The table below lists the mean nearest-neighbour distance, density and minimum direct gap of 10 crystals of space group Fm-3m, all calculated with SCAN in GPAW 26.7.0.

```
crystal     mean nearest-neighbour distance (Å)  density (g/cm³)  minimum direct gap (eV)
Li3Bi                                     2.904            5.059                     0.96
Cs3Bi                                     4.037            4.981                     1.09
Rb3Bi                                     3.884            4.283                     0.59
Na3TlF6                                   2.312            4.100                     4.14
Cs2AgSbCl6                                2.878            3.867                     2.59
K3Bi                                      3.695            3.488                     0.69
Na3InF6                                   2.242            3.365                     5.67
Na3Sb                                     3.223            3.072                     1.02
Na3YF6                                    2.314            2.854                     6.05
K3Sb                                      3.637            2.680                     1.33
```

In general, the minimum direct gap is smaller where the mean nearest-neighbour distance is larger, with some exceptions. The comparison of Cs3Bi with Li3Bi runs against this pattern. Although Cs3Bi has a larger mean nearest-neighbour distance (4.037 Å versus 2.904 Å), its minimum direct gap of 1.09 eV is larger than that of Li3Bi (0.96 eV). The mean minimum direct gap is 5.29 eV among the 3 crystals that contain fluorine and 1.18 eV among those that do not.